Crystals of space group R-3m that contain nickel: density and formation energy

The table below lists the density and formation energy of 8 crystals of space group R-3m that contain nickel, calculated with SevenNet-0 in SevenNet 0.13.0. The mean atomic mass column is derived from the formula of each crystal, not calculated.

```
crystal,mean atomic mass (u),density (g/cm³),formation energy (eV/atom)
NiPt,127,15.61,-0.0263
NiRu,80,10.55,0.1668
NiCu,61,9.07,0.0215
CrNi3,57,8.65,0.0125
Ni3Pb2S2,94,8.52,-0.3179
Al4Ni2IrRu,65,8.32,-0.7920
AlNi,43,5.69,-0.4428
Al3Ni,35,4.00,-0.2596
```

The formation energy is highest for NiRu and lowest for Al4Ni2IrRu, at 0.1668 eV/atom and −0.7920 eV/atom respectively. Crystals with a higher formation energy tend to have a higher density as well. An exception: NiCu has a higher formation energy than NiPt (0.0215 eV/atom and −0.0263 eV/atom), but the density of NiCu, 9.07 g/cm³, is lower than that of NiPt, 15.61 g/cm³.